Using Quantum ESPRESSO 7.5 with PBE, we calculated the Poisson's ratio, Debye temperature and effective hole mass of 7 crystals of space group R3. The table summarises these values.

\begin{tabular}{lrrr}
\hline
crystal & Poisson's ratio & elastic Debye temperature (K) & hole mass (mₑ) \\
\hline
ScGaIn2O6 & 0.3237 & 480.21 & 2.08 \\
Sc2AlInO6 & 0.3056 & 596.21 & 1.67 \\
Mg2TiSnO6 & 0.2836 & 595.75 & 1.61 \\
ZrHfCd2O6 & 0.3676 & 327.27 & 1.54 \\
Al5GaN6 & 0.2444 & 842.04 & 0.68 \\
Al3GaS6 & 0.2885 & 481.02 & 0.66 \\
Mg2ZrTiS6 & 0.3095 & 390.02 & 0.63 \\
\hline
\end{tabular}

If we compare the effective hole mass with the Poisson's ratio, no consistent pattern appears for these crystals. Among these crystals, ScGaIn2O6 has the largest effective hole mass, at 2.08 mₑ, and Mg2ZrTiS6 the smallest effective hole mass, at 0.63 mₑ. If we separate out the 4 crystals that contain oxygen, their effective hole mass averages 1.73 mₑ. For the rest, the average is 0.66 mₑ.